# Formation energy and longitudinal speed of sound for crystals of space group P3m1

This table holds calculated formation energy and longitudinal speed of sound for 16 crystals of space group P3m1. The calculations used MACE-MPA-0 as implemented in MACE. Unlike the other columns, the mean atomic mass follows directly from the formula.

| crystal | formation energy (eV/atom) | mean atomic mass (u) | longitudinal speed of sound (km/s) |
|---|---|---|---|
| AlB2PN2 | −0.6098 | 17.93 | 10.139 |
| AlGaBN3 | −0.7392 | 24.92 | 8.717 |
| GaBPN | −0.3080 | 31.38 | 6.540 |
| AlGa2N3 | −0.8395 | 34.74 | 7.622 |
| Y6AlGaN8 | −1.3603 | 46.39 | 5.518 |
| TiNbMo2N4 | −0.8280 | 48.59 | 8.777 |
| TaV2CN2 | −0.6678 | 53.81 | 6.484 |
| AlGaTlP3 | −0.2496 | 65.67 | 4.953 |
| Co3Ag2Ru | 0.2686 | 82.27 | 4.851 |
| CuRu | 0.2223 | 82.31 | 5.475 |
| ZnCoTe2 | −0.1119 | 94.88 | 3.155 |
| Ge5Sn7 | 0.0546 | 99.51 | 3.424 |
| ZnHg3Se2S2 | −0.2811 | 111.15 | 2.989 |
| BaInAuAs2 | −0.5854 | 119.79 | 3.083 |
| Pt3Ir5Si4 | −0.4541 | 138.22 | 4.248 |
| AuPdSnBi | −0.2796 | 157.77 | 2.998 |

AlB2PN2 has the highest longitudinal speed of sound in the table (10.139 km/s), and ZnHg3Se2S2 has the lowest longitudinal speed of sound (2.989 km/s). In most cases, the mean atomic mass is lower where the longitudinal speed of sound is higher. TiNbMo2N4 runs against this: its longitudinal speed of sound is higher than that of GaBPN (8.777 km/s against 6.540 km/s), yet its mean atomic mass is higher (48.59 u against 31.38 u). The mean longitudinal speed of sound is 7.685 km/s among the 7 crystals that contain nitrogen and 3.908 km/s among the others.